Calculated elastic constant C11 and mean nearest-neighbour distance of crystals with the bcc structure

The following table holds calculated values. It gives the elastic constant C11 and mean nearest-neighbour distance for 18 crystals with the bcc structure. The calculations used MACE-MPA-0 in MACE.

| crystal | C11 (GPa) | mean nearest-neighbour distance (Å) |
|---|---|---|
| Rb | 8.7 | 4.8609 |
| Sr | 12.2 | 4.1277 |
| Na | 8.2 | 3.6233 |
| In | 32.3 | 3.2936 |
| Sc | 28.5 | 3.1712 |
| Mg | 40.2 | 3.0879 |
| Li | 21.9 | 2.9702 |
| Ta | 240.6 | 2.8740 |
| Ag | 76.2 | 2.8732 |
| Nb | 233.4 | 2.8726 |
| Au | 132.8 | 2.8706 |
| Ti | 71.2 | 2.8051 |
| Ru | 16.4 | 2.6582 |
| V | 270.5 | 2.5802 |
| Cu | 117.5 | 2.5059 |
| Cr | 461.6 | 2.4813 |
| Co | 196.3 | 2.4337 |
| Mn | 161.3 | 2.4259 |

The table shows a tendency. The mean nearest-neighbour distance mostly falls as the elastic constant C11 grows. Compare Ta with Ru. The elastic constant C11 is higher for Ta (240.6 GPa against 16.4 GPa). The mean nearest-neighbour distance is larger for Ta (2.8740 Å against 2.6582 Å). This runs against the tendency. The tendency also fails for Nb and Cu. Here Nb has a higher elastic constant C11 (233.4 GPa versus 117.5 GPa). Its mean nearest-neighbour distance, however, is larger (2.8726 Å versus 2.5059 Å). Rb has the largest mean nearest-neighbour distance in the table, at 4.8609 Å. Mn has the smallest, at 2.4259 Å.